### Results on minimum direct gap and electron affinity for films with (11-20) faces

The following table gives calculated values for 9 films with (11-20) faces. The minimum direct gap and electron affinity were computed with optB88-vdW, and all runs were performed with CP2K. Before the present calculations, PBE had been used to relax the crystal structures.

| crystal | crystal structure | film | minimum direct gap (eV) | electron affinity (eV) |
|---|---|---|---|---|
| AlGaIn2N4(11-20) | P3m1 | 8.4 Å | 0.732 | 4.86 |
| Al4GaSbAs4(11-20) | R3m | 6.2 Å | 0.302 | 4.85 |
| Ga2PN(11-20) | P3m1 | 5.3 Å | 1.107 | 4.78 |
| Ge4SnC(11-20) | P3m1 | 3.9 Å | 0.561 | 4.39 |
| B2PN(11-20) | P3m1 | 8.7 Å | 1.197 | 3.97 |
| AlGa4As5(11-20) | R3m | 8.1 Å | 1.217 | 3.92 |
| Pb2SeS(11-20) | R-3m | 8.6 Å | 1.359 | 3.53 |
| AlGaB2N4(11-20) | P3m1 | 7.2 Å | 2.073 | 3.31 |
| NaYS2(11-20) | R-3m | 8.0 Å | 2.466 | 2.82 |

The values of electron affinity are bounded by those of AlGaIn2N4(11-20) and NaYS2(11-20), at 4.86 eV and 2.82 eV respectively. In general, the larger the electron affinity, the smaller the minimum direct gap, with some exceptions. One departure from the trend concerns AlGaIn2N4(11-20) and Al4GaSbAs4(11-20). With an electron affinity of 4.86 eV, AlGaIn2N4(11-20) lies above Al4GaSbAs4(11-20) at 4.85 eV, but its minimum direct gap, 0.732 eV, is larger than that of Al4GaSbAs4(11-20), 0.302 eV. For the 5 entries that contain gallium, the mean electron affinity amounts to 4.34 eV, as against 3.68 eV for the remainder.